**Calculated minimum direct gap and ionisation energy for films that contain oxygen**

For 12 films that contain oxygen, the minimum direct gap and ionisation energy were calculated with vdW-DF-cx in SIESTA, and the results are collected below.

| crystal | crystal structure | film | minimum direct gap (eV) | ionisation energy (eV) |
|---|---|---|---|---|
| Al2CuAgO4(11-20) | P-6m2 | 4.4 Å | 1.0 | 4.782 |
| SiGeO4(010) | Cmmm | 9.3 Å | 1.6 | 7.559 |
| ZnWO4(010) | P2/c | 17.5 Å | 2.9 | 7.177 |
| GeO2(100) | P4_32_12 | 10.0 Å | 2.9 | 8.367 |
| ZnO(001) | rock salt | 10.7 Å | 2.4 | 4.890 |
| InCuO2(11-20) | R3m | 3.5 Å | 0.9 | 5.130 |
| TiSiO4(010) | Cmmm | 12.6 Å | 1.1 | 7.667 |
| HfO2(100) | P4_2/nmc | 3.6 Å | 3.9 | 6.085 |
| ZrO2(010) | P2_1/c | 7.9 Å | 2.3 | 3.542 |
| Li2O(311) | antifluorite | 12.6 Å | 2.9 | 4.078 |
| MgO(001) | rock salt | 10.5 Å | 3.8 | 5.053 |
| InGaZnO4(11-20) | R3m | 4.9 Å | 1.1 | 5.741 |

Among these crystals, ZrO2(010) has the lowest ionisation energy, 3.542 eV, and GeO2(100) the highest, 8.367 eV. Knowing the ionisation energy of one of these crystals tells us little about its minimum direct gap.